The table below lists the distance to the site's neighbours, density of states near the Fermi level and change in volume per atom of 7 antimony-doped crystals, all calculated with LDA in the unnamed plane-wave code.

```
crystal   crystal structure                      defect  mean distance to neighbours (Å)  DOS within 0.4 eV of the Fermi level (states/eV per atom)  change in volume (%)
CdPbTe2                R-3m  Sb-doped, cell of 28 atoms                            3.079                                                       0.19                  -0.5
WSiGe                  Cmmm  Sb-doped, cell of 36 atoms                            2.742                                                       0.21                   1.9
SiGe2C                  R3m  Sb-doped, cell of 28 atoms                            2.150                                                       0.19                   3.2
Nb2CN                  R-3m  Sb-doped, cell of 28 atoms                            2.231                                                       0.34                   1.8
AlNi              CsCl type  Sb-doped, cell of 32 atoms                            2.518                                                       0.39                   2.1
Cu2SeO                   C2  Sb-doped, cell of 32 atoms                            2.543                                                       0.38                   1.3
MnFe5Se6              P-3m1  Sb-doped, cell of 36 atoms                            2.533                                                       1.06                   2.9
```

Knowing the change in volume per atom of a crystal in this table tells one little about its density of states near the Fermi level.